**Table of change in volume per atom and gap between filled and empty levels for point defects in crystals that contain rubidium**

For 6 point defects in crystals that contain rubidium, the table gives the change in volume per atom and gap between filled and empty levels. The values come from calculations with LDA, carried out in VASP.

| crystal | crystal structure | defect | change in volume (%) | gap between filled and empty levels (eV) |
|---|---|---|---|---|
| RbLiO | P6_3/mmc | Hg-doped, cell of 24 atoms | 8.83 | 0.0 |
| CsRb3Au4 | P4/mmm | 25% Cd | 7.73 | 0.0 |
| Rb3TaO8 | I-42m | F-doped, cell of 24 atoms | 5.32 | 0.5 |
| RbKIBr | R3m | S-doped, cell of 28 atoms | -0.59 | 0.0 |
| RbBr | P4/mmm | 6.25% Se, +1% biaxial strain in the (001) plane | -0.90 | 0.1 |
| RbKCl2 | P4/mmm | Cu-doped, cell of 32 atoms | -1.08 | 2.7 |

The change in volume per atom mostly falls as the gap between filled and empty levels rises. One exception is F-doped Rb3TaO8. Its gap between filled and empty levels of 0.5 eV exceeds the 0.0 eV of S-doped RbKIBr, but its change in volume per atom (5.32 %) is larger than that of S-doped RbKIBr (-0.59 %).